# Crystals of space group C2: calculated effective electron mass, minimum direct gap and density

Listed below are the effective electron mass, minimum direct gap and density of 13 crystals of space group C2, as calculated using PBEsol and the VASP code.

| crystal | electron mass (mₑ) | minimum direct gap (eV) | density (g/cm³) |
|---|---|---|---|
| AlGa3Ag4Se8 | 0.062 | 0.4 | 5.564 |
| Ag6HS2Cl | 0.308 | 1.3 | 6.712 |
| SiSe2 | 0.472 | 1.6 | 3.353 |
| Sc3Al2InN6 | 0.455 | 1.7 | 5.112 |
| Si2Ge3SnN8 | 0.276 | 2.1 | 5.312 |
| YAlN2 | 0.664 | 2.1 | 4.372 |
| YSc2B3N6 | 0.844 | 2.3 | 3.208 |
| NaCuH2S2 | 0.567 | 2.7 | 2.262 |
| Si3Ge3N8 | 0.372 | 3.0 | 4.714 |
| Al2B3N5 | 0.396 | 3.7 | 3.447 |
| Li4YTaO6 | 0.826 | 4.0 | 5.377 |
| SiCO4 | 3.485 | 4.8 | 2.138 |
| YAlSi2O7 | 0.482 | 4.9 | 3.919 |

The data indicate an inverse tendency: where the effective electron mass is larger, the density is mostly lower. One departure from the trend involves Li4YTaO6 and Al2B3N5: Li4YTaO6 has the larger effective electron mass of the two (0.826 mₑ versus 0.396 mₑ) but the higher density (5.377 g/cm³ versus 3.447 g/cm³). Among the crystals considered, Ag6HS2Cl has the highest density (6.712 g/cm³) and SiCO4 the lowest (2.138 g/cm³).